For 7 crystals that contain ruthenium, the maximum atomic spin moment, density of states near the Fermi level and degree of spin polarisation near the Fermi level were calculated with PBEsol, using GPAW 26.7.0, and the results are collected in the following table. The crystal structures had been relaxed with PBE before these calculations. The mean atomic mass follows from the formula and is therefore not a calculated result.

```
crystal,structure,mean atomic mass (u),max. spin moment of an atom (μB),DOS within 0.2 eV of the Fermi level (states/eV per atom),degree of spin polarisation (%)
CoAgRu2,Pmmm,92,0.9,1.41,11.12
Co3Cu5Ru2,P-6m2,70,1.4,0.85,14.33
Co3NiRu,I4mm,67,1.8,1.60,25.66
PdRu4Si,P-6m2,90,0.3,1.58,2.44
Ga3Ru5,Cmmm,89,1.3,0.74,12.99
SrCaHfRuO6,F-43m,50,1.4,0.27,83.01
K2RuBr3Cl3,R3m,58,1.4,0.64,99.93
```

As the maximum atomic spin moment increases, the degree of spin polarisation near the Fermi level mostly increases too. Co3NiRu and K2RuBr3Cl3 form an exception: with maximum atomic spin moment values of 1.8 μB and 1.4 μB, the degree of spin polarisation near the Fermi level of Co3NiRu (25.66 %) is lower than that of K2RuBr3Cl3 (99.93 %). Co3NiRu shows the largest maximum atomic spin moment in the table (1.8 μB), while the smallest belongs to PdRu4Si (0.3 μB).